Calculated ionisation energy, electron affinity and minimum direct gap for films with (11-20) faces that contain sulfur

Calculations with LDA in CP2K 2026.2 gave the ionisation energy, electron affinity and minimum direct gap of 14 films with (11-20) faces that contain sulfur, which are collected in the table. Structural relaxation had been carried out earlier with PBEsol, not with the method of these calculations.

```
crystal             crystal structure                    film  ionisation energy (eV)  electron affinity (eV)  minimum direct gap (eV)
GaInS3(11-20)                     R3c                  12.7 Å                     6.6                   5.315                      1.3
InTlS2(11-20)                    R-3m                   7.7 Å                     5.7                   4.829                      0.8
Zn3Cd2Se2S3(11-20)                R3m                   4.0 Å                     6.1                   3.646                      2.5
PbS(11-20)                  NiAs type                   8.1 Å                     4.7                   3.898                      1.0
InAgS2(11-20)                    P3m1                   8.2 Å                     5.8                   5.000                      0.8
Zn2SeS(11-20)                     R3m                   5.8 Å                     5.9                   3.793                      2.1
HgGeS(11-20)                        –  9 Å, Ge at the surface                     4.9                   4.494                      0.9
Hg5Ge3Sn2S5(11-20)                  –  9 Å, Sn at the surface                     4.8                   4.299                      0.9
In2CS(11-20)                      R3m                   5.7 Å                     5.0                   4.608                      0.4
Zn3Cd2SeS4(11-20)                 R3m                   7.9 Å                     6.0                   4.209                      1.8
Pb5TeSeS3(11-20)                  R3m                   4.3 Å                     5.1                   3.601                      1.5
CdHg2S3(11-20)                   P3m1                   8.3 Å                     5.8                   4.827                      0.9
Hg5Se2S3(11-20)                   R3m                   8.5 Å                     5.6                   4.785                      0.8
ZnS(11-20)                     P6_3mc                   5.7 Å                     6.2                   3.582                      2.6
```

Among these crystals the minimum direct gap is largest for ZnS(11-20) (2.6 eV) and smallest for In2CS(11-20) (0.4 eV). As a tendency, the crystals whose minimum direct gap is larger show a smaller electron affinity.

Against the tendency, GaInS3(11-20) shows a larger minimum direct gap than In2CS(11-20) (1.3 eV against 0.4 eV) together with a larger electron affinity (5.315 eV against 4.608 eV). The mean minimum direct gap is 2.2 eV among the 4 crystals that contain zinc and 0.9 eV among the remainder.